## Table of gap between filled and empty levels and maximum atomic spin moment for point defects in crystals that contain bromine

Below are 7 point defects in crystals that contain bromine with their gap between filled and empty levels and maximum atomic spin moment. The values come from LDA calculations in SIESTA. Structural relaxation had been carried out beforehand with PBEsol.

```
crystal,crystal structure,defect,gap between filled and empty levels (eV),max. spin moment of an atom (μB)
Ca2BrN,R-3m,"Br interstitial, +2.25% biaxial strain in the (0001) plane, cell of 29 atoms",0.88,0.69
Cs2Mg2I3Br3,P-6m2,"Cu-doped, cell of 30 atoms",0.24,0.32
Cs3ZnBr5,I4/mcm,"Ga-doped, cell of 36 atoms",0.19,0.31
Rb2IBrO6,R3m,4.17% N,0.14,0.84
SrLi4Se2Br2,P4/mmm,"Sb-doped, cell of 36 atoms",0.13,0.64
CsBr,CsCl type,"Se-doped, cell of 32 atoms",0.00,0.84
Sr2BBrN2,R-3m,"O-doped, cell of 24 atoms",0.00,0.32
```

No clear link between the maximum atomic spin moment and the gap between filled and empty levels can be seen here.